## Point defects in crystals that contain calcium: maximum shift of a host atom and defect formation energy

Below are maximum shift of a host atom and defect formation energy of 13 point defects in crystals that contain calcium, all computed with PBEsol in VASP.

| crystal | crystal structure | defect | max. shift of a host atom (Å) | defect formation energy (eV) |
|---|---|---|---|---|
| CaHfAs2 | R-3m | O interstitial, −0.5% biaxial strain in the (0001) plane, cell of 29 atoms | 0.3 | −2.0 |
| CaRh2 | cubic Laves | N interstitial, cell of 25 atoms | 0.4 | −0.1 |
| CaIn | I4/mmm | In-on-Ca antisite (12-fold site), cell of 32 atoms | 0.1 | 0.1 |
| CaLaCd2 | Heusler | Ca-on-La antisite, cell of 32 atoms | 0.0 | 0.1 |
| CaMgNi4 | F-43m | B interstitial, cell of 25 atoms | 0.4 | 1.0 |
| CaPd2As2 | I4/mmm | As-on-Pd antisite, cell of 25 atoms | 0.3 | 2.1 |
| CaMg2Bi2 | P-3m1 | Bi interstitial, cell of 31 atoms | 2.6 | 2.2 |
| CaAl2 | cubic Laves | Ca-on-Al antisite, cell of 24 atoms | 0.1 | 2.5 |
| CaLiSb | P4/nmm | Ca interstitial, +1% biaxial strain in the (001) plane, cell of 25 atoms | 3.2 | 2.6 |
| Ca2BrN | R-3m | N vacancy, cell of 27 atoms | 0.2 | 3.7 |
| Ca4Te3Se | Pm-3m | Se vacancy, cell of 31 atoms | 0.2 | 4.4 |
| CaTi2PbO6 | Pmm2 | O vacancy (site 4 of 4), cell of 29 atoms | 0.2 | 4.9 |
| Ba2CaWO6 | I4/m | O vacancy (6-fold site), cell of 29 atoms | 0.1 | 6.1 |

Here defect formation energy says little about maximum shift of a host atom. The highest defect formation energy belongs to the O vacancy in Ba2CaWO6 (6.1 eV), the lowest to the O interstitial in CaHfAs2 (−2.0 eV).

Defect energies are for neutral defects, with atoms exchanged with the pure elements.